Using PET-OMAD-S as implemented in UPET, we obtain the volume per atom and density of 14 crystals that contain cadmium, shown in the table. Unlike the other columns, the mean atomic mass comes directly from the formula rather than from the calculations.

| crystal | structure | mean atomic mass (u) | volume per atom (Å³) | density (g/cm³) |
|---|---|---|---|---|
| CdZnS2 | Pmn2_1 | 60.48 | 21.81 | 4.604 |
| Ca2CdSnS4 | P4/mmm | 54.94 | 21.99 | 4.148 |
| CdSnAs2 | R-3m | 95.24 | 22.32 | 7.085 |
| CaZnCd | Ima2 | 72.62 | 22.70 | 5.313 |
| Mg5Cd3S8 | P222 | 44.70 | 23.32 | 3.183 |
| BeCdTeSe | P3m1 | 82.00 | 24.94 | 5.461 |
| CdHg3S4 | P-43m | 105.30 | 25.17 | 6.948 |
| Cd2Sn2AsP3 | Fmm2 | 78.76 | 25.70 | 5.088 |
| Cd2Sn2AsP3 | C2 | 78.76 | 25.74 | 5.082 |
| CdSnPbSe3 | I4mm | 112.54 | 25.82 | 7.237 |
| ZnCd4Se5 | Cm | 90.99 | 26.88 | 5.621 |
| ZnCd3Sn2Se5S | P3m1 | 88.91 | 28.57 | 5.168 |
| Cd2HgTe2S | Imm2 | 118.78 | 31.00 | 6.363 |
| SrCd | CsCl type | 100.02 | 31.21 | 5.322 |

With 7.237 g/cm³, CdSnPbSe3 tops the table in density, and Mg5Cd3S8 comes last with 3.183 g/cm³. In most cases, the crystal with the higher mean atomic mass also has the higher density.

The tendency does not hold for Cd2HgTe2S and CdSnAs2. With a mean atomic mass of 118.78 u, Cd2HgTe2S exceeds CdSnAs2 (95.24 u) in this respect, but its density of 6.363 g/cm³ is lower than that of CdSnAs2, which is 7.085 g/cm³. Compared with CdSnAs2, Cd2HgTe2S has heavier atoms but also more room per atom (31.00 Å³ against 22.32 Å³). Because density is the mean atomic mass divided by the volume per atom, the larger volume makes Cd2HgTe2S the less dense of the two.